Crystals of three elements, net spin moments per atom from calculation

Table contents: net spin moments per atom of 11 crystals of three elements, from r2SCAN calculations performed with GPAW 26.7.0. The mean atomic mass is not a calculated quantity. It follows directly from the chemical formula.

| crystal | mean atomic mass (u) | net moment per atom (μB) |
|---|---|---|
| MnNF (Pmn2_1) | 29.31 | 0.000 |
| VTeO4 (P2_1/c) | 40.42 | 0.167 |
| TiVO4 (Cm) | 27.13 | 0.167 |
| CeGa2Pd2 (P4/nmm) | 98.48 | 0.182 |
| Na4FeO3 (Cc) | 24.48 | 0.500 |
| AlCoCu (Pmmm) | 49.82 | 0.561 |
| SrMnO3 (P6_3/mmc) | 38.11 | 0.600 |
| CsCoCl3 (P6_3/mmc) | 59.64 | 0.600 |
| TiFeO3 (R3c) | 30.34 | 0.800 |
| MgFeO2 (P4/mmm) | 28.04 | 1.000 |
| MnFe2Ni (P4mm) | 56.33 | 2.464 |

The largest net spin moment per atom is found for MnFe2Ni, the smallest net spin moment per atom for MnNF. Net spin moment per atom and mean atomic mass show no systematic correlation here. The net spin moment per atom averages 1.191 μB over the 4 entries that contain iron and 0.325 μB over all other entries.